# A table of density of states near the Fermi level and Fermi velocity for crystals of space group P4/mmm

Calculations with TPSS, carried out in Quantum ESPRESSO 7.5, give the density of states near the Fermi level and Fermi velocity of the 7 crystals of space group P4/mmm listed below. Relaxed structures were taken from a prior step with PBEsol. The mean atomic mass in the table is not a result of the calculations but follows from the formula.

```
crystal  DOS within 0.2 eV of the Fermi level (states/eV per atom)  mean Fermi velocity (×10⁵ m/s)  mean atomic mass (u)
FePt                                                         0.616                             5.5                125.46
TaNbRu2                                                      0.861                             4.0                119.00
TaNbC2                                                       0.328                             8.8                 74.47
TiTaN2                                                       0.444                             8.1                 64.21
FeCu                                                         0.826                             3.9                 59.70
FeNi                                                         0.574                             5.2                 57.27
TiNiSi2                                                      0.460                             4.3                 40.68
```

Among these crystals, the highest density of states near the Fermi level belongs to TaNbRu2 (0.861 states/eV per atom) and the lowest density of states near the Fermi level to TaNbC2 (0.328 states/eV per atom). Where the Fermi velocity is higher, the density of states near the Fermi level is mostly lower. For FePt and TiNiSi2 the tendency does not hold. With 5.5 ×10⁵ m/s, the Fermi velocity of FePt is higher than the 4.3 ×10⁵ m/s of TiNiSi2, yet its density of states near the Fermi level, 0.616 states/eV per atom, is higher than 0.460 states/eV per atom.